## Table of band gap and formation energy, crystals of space group P3m1 that contain oxygen

The table below lists the band gap and formation energy of 12 crystals of space group P3m1 that contain oxygen, calculated with PBEsol in CP2K 2026.2. The mean atomic mass is derived from the formula alone and does not come from the calculations.

```
crystal     mean atomic mass (u)  band gap (eV)  formation energy (eV/atom)
La2LuY3O9                  57.57          3.981                     -3.4987
Ba2SrTi3O9                 43.32          2.134                     -3.2262
LuAlO3                     49.99          2.520                     -3.0822
Hf3SnO8                    65.18          3.969                     -2.7102
Ti3SnO8                    32.53          3.476                     -2.4954
Si3SnO8                    27.58          3.025                     -2.1700
MgZnO2                     30.42          1.587                     -2.0196
AlAgO2                     41.71          1.229                     -1.9620
MgZn3O4                    35.56          0.919                     -1.7053
ZnCdO2                     52.45          0.000                     -1.1850
SrGeCO                     47.06          0.821                     -0.7444
SrSnCO                     58.59          0.406                     -0.7123
```

The band gap and the formation energy tend to move in opposite directions: where the band gap is larger, the formation energy is mostly lower. Ti3SnO8 and Ba2SrTi3O9 run against this tendency. Ti3SnO8 has the larger band gap of the two (3.476 eV against 2.134 eV), yet its formation energy is higher (-2.4954 eV/atom against -3.2262 eV/atom). For the 3 entries that contain zinc, the band gap averages 0.835 eV. The remaining entries average 2.396 eV.